Here we list 9 crystals of space group Cmmm that contain indium together with their volume per atom, formation energy and lattice parameter c. The values are results of r2SCAN calculations that we run in GPAW 26.7.0. The formula gives the mean atomic mass, so no calculation enters it.

| crystal | mean atomic mass (u) | volume per atom (Å³) | formation energy (eV/atom) | c (Å) |
|---|---|---|---|---|
| InCu2Sn | 90 | 17.646 | 0.2122 | 3.017 |
| Sc2AlInN4 | 36 | 10.954 | -1.3104 | 3.126 |
| InAg2Sn | 112 | 21.062 | 0.0857 | 3.150 |
| InFe5 | 66 | 13.391 | 0.0959 | 3.162 |
| GaIn3 | 104 | 24.038 | 0.0598 | 3.207 |
| YSc2InN4 | 44 | 12.539 | -1.5045 | 3.294 |
| In3Ni2Ag | 95 | 18.695 | -0.1410 | 4.404 |
| In3Ni2Au | 110 | 18.724 | -0.2320 | 4.423 |
| ScInN2 | 47 | 12.032 | -1.0064 | 4.584 |

The table places GaIn3 at one end of the volume per atom range, with 24.038 Å³, and Sc2AlInN4 at the other, with 10.954 Å³. Most crystals that have a higher mean atomic mass also show a larger volume per atom. Compare InAg2Sn with GaIn3: InAg2Sn has the higher mean atomic mass, 112 u against 104 u, while its volume per atom of 21.062 Å³ is smaller than the 24.038 Å³ of GaIn3. A mean volume per atom of 11.842 Å³ holds for the 3 crystals that contain scandium, against 18.926 Å³ for the remaining ones.